The table below lists the volumes per atom of 20 crystals that contain cobalt, calculated with PBE in VASP. Unlike the other columns, the mean atomic mass is taken from the formula rather than calculated.

```
crystal        structure  mean atomic mass (u)  volume per atom (Å³)
Sr13Al12Co2         C2/m                    59                  29.2
Dy3Co3As4          I-43d                    96                  18.4
TmCoGe              Pnma                   100                  17.0
SrCo2P4             Fddd                    47                  16.6
Zr2AlCo12Sn11      P-6m2                    85                  16.0
Lu4Co6RuGe6        Im-3m                    94                  15.3
Ta3Ga6Co2           Pmmn                    98                  14.9
Er3Co6Si2          Im-3m                    83                  14.8
YAlCo3Si        P6_3/mmc                    53                  14.1
CoNiRu2Si8          R-3m                    45                  14.1
Co2IrSi6          I4/mmm                    53                  13.7
TiTaAl2Co4        P4/mmm                    65                  12.6
Co2Mo           P6_3/mmc                    71                  11.9
FeCoSiGe            P2_1                    54                  11.8
Fe2Co3            I4/mmm                    58                  11.4
LiMgCo12P8         P-6m2                    45                  11.3
Hf6Be15Co8         Fm-3m                    58                  11.2
CoRh2O4           spinel                    47                  11.2
CdCoC2O6             R-3                    29                  10.7
LiCoO2            P6_3mc                    24                   8.3
```

Of all entries, Sr13Al12Co2 has the largest volume per atom at 29.2 Å³, while LiCoO2 has the smallest at 8.3 Å³. Volume per atom and mean atomic mass tend to rise together here, with some exceptions.

Against the tendency, SrCo2P4 shows a larger volume per atom than Co2Mo (16.6 Å³ vs. 11.9 Å³), while its mean atomic mass is lower (47 u vs. 71 u). Mean volume per atom: 10.1 Å³ for the 3 crystals that contain oxygen, 15.0 Å³ for all others.